The table below lists 9 single layers that contain tellurium with their band gap and electron affinity, all calculated with PBE0@PBE in GPAW. These runs start from structures that had already been relaxed with PBE.

| crystal | band gap (eV) | electron affinity (eV) |
|---|---|---|
| GaTeCl | 3.8 | 3.75 |
| GaBiTe2Se | 2.3 | 3.90 |
| Ge4TeSe3 | 2.1 | 2.80 |
| Ge4Te3Se | 1.9 | 2.85 |
| Sb4Te5S | 1.9 | 3.72 |
| Sb2TeSe2 | 1.8 | 4.31 |
| Bi4Te3S3 | 1.5 | 4.65 |
| InBiTe2Se | 1.4 | 4.55 |
| GaBi2SbTe6 | 1.2 | 4.45 |

Of all entries, Bi4Te3S3 has the largest electron affinity (4.65 eV), while the electron affinity of Ge4TeSe3 is smallest (2.80 eV). There is a tendency for the electron affinity to be smaller where the band gap is larger.

GaBiTe2Se and Ge4Te3Se go against this: the band gap of GaBiTe2Se is larger (2.3 eV against 1.9 eV), yet its electron affinity is larger (3.90 eV against 2.85 eV). GaTeCl and Ge4TeSe3 are another exception: GaTeCl has the larger band gap (3.8 eV against 2.1 eV), yet its electron affinity is larger, at 3.75 eV compared with 2.80 eV for Ge4TeSe3. Averaged over the 4 entries that contain bismuth, the electron affinity is 4.39 eV. The remaining crystals average 3.49 eV.